Calculations with PBE in Quantum ESPRESSO yielded the formation energies of 11 crystals that contain nitrogen, which are listed below. Only the mean atomic mass is taken directly from the formula rather than from the calculations.

```
crystal     structure  formation energy (eV/atom)  mean atomic mass (u)
Al2GaIn3N6       P3m1                       -0.39                    46
B5As2P2N          R3m                       -0.06                    28
Y4AlGaN6        P-3m1                       -1.21                    45
NaAgN2O4           Cm                       -0.51                    28
Al6P5N           P31m                       -0.68                    28
ScN         NiAs type                       -1.60                    29
Ge3Sn3N8           Pm                        0.20                    49
Mn6Zn2CN       P4/mmm                       -0.14                    49
Ta3Nb4N7         I4mm                       -0.96                    72
Ca2InN           Cmcm                       -0.70                    52
V4MoN5           R-3m                       -0.82                    37
```

No clear relation between the formation energy and the mean atomic mass is apparent in these data.